### Calculated density of states near the Fermi level, work function and surface energy for films with (0001) faces

For 9 films with (0001) faces, density of states near the Fermi level, work function and surface energy were calculated with PBE using GPAW. The results are tabulated below.

| crystal | crystal structure | film | DOS within 0.2 eV of the Fermi level (states/eV per atom) | work function (eV) | surface energy (J/m²) |
|---|---|---|---|---|---|
| Lu(0001) | hcp | 8.2 Å | 2.4 | 3.276 | 1.13 |
| Sc(0001) | hcp | 20.6 Å | 2.4 | 3.465 | 1.28 |
| TaCo3(0001) | R-3m | 10.4 Å | 1.6 | 5.048 | 2.74 |
| Hf3Sb(0001) | P6_3/mmc | 5.1 Å | 1.1 | 4.009 | 1.19 |
| HfSn2(0001) | P6_222 | 5.1 Å | 0.9 | 3.861 | 1.05 |
| Co(0001) | P6_3/mmc | 18.2 Å | 0.9 | 4.960 | 2.10 |
| NiRe3(0001) | P6_3/mmc | 8.7 Å | 0.6 | 5.322 | 2.84 |
| NbSi2(0001) | P6_422 | 4.4 Å | 0.6 | 4.346 | 2.11 |
| Al(0001) | P6_3/mmc | 7.1 Å | 0.4 | 3.845 | 0.79 |

Crystals with a higher surface energy mostly have a larger work function. An exception: the surface energy of Lu(0001) is higher than that of Al(0001) (1.13 J/m² against 0.79 J/m²), whereas its work function is smaller (3.276 eV against 3.845 eV).

Likewise, Sc(0001) combines a higher surface energy than HfSn2(0001) (1.28 J/m² versus 1.05 J/m²) with a smaller work function (3.465 eV versus 3.861 eV). Of the crystals listed, NiRe3(0001) has the highest surface energy (2.84 J/m²) and Al(0001) the lowest surface energy (0.79 J/m²).